### Fermi velocity, maximum atomic spin moment, density and lattice parameter a of crystals with the Heusler structure

The Fermi velocity, maximum atomic spin moment, density and lattice parameter a in this table come from PBE calculations in GPAW and cover 9 crystals with the Heusler structure.

```
crystal  mean Fermi velocity (×10⁵ m/s)  max. spin moment of an atom (μB)  density (g/cm³)  a (Å)
CoAg2Sn                           3.421                               1.6             9.20  6.572
Mn2CdHg                           4.121                               3.7             9.92  6.567
CdFe2Hg                           1.537                               2.6            10.61  6.431
InFeCo2                           5.112                               2.8             8.98  5.977
Mn2FeIr                           3.221                               2.7            11.67  5.884
AlFe2Mo                           1.793                               0.5             7.77  5.854
MnNi2Ge                           4.053                               3.3             8.31  5.806
MnNi2Si                           3.982                               3.2             7.18  5.701
VCo2Si                            2.009                               1.1             7.12  5.683
```

Maximum atomic spin moment ranges from 0.5 μB for AlFe2Mo up to 3.7 μB for Mn2CdHg. Sorting by maximum atomic spin moment puts the crystals roughly, but not exactly, in order of rising Fermi velocity. One exception is CdFe2Hg: its maximum atomic spin moment is larger than that of VCo2Si (2.6 μB against 1.1 μB), yet its Fermi velocity is lower (1.537 ×10⁵ m/s against 2.009 ×10⁵ m/s). I also found MnNi2Ge and InFeCo2 going against it. With 3.3 μB against 2.8 μB, MnNi2Ge has a larger maximum atomic spin moment than InFeCo2, while its Fermi velocity of 4.053 ×10⁵ m/s is lower than that of InFeCo2, which is 5.112 ×10⁵ m/s. For the crystals that contain manganese, 4 in all, the maximum atomic spin moment averages 3.2 μB. For the remaining ones it averages 1.7 μB.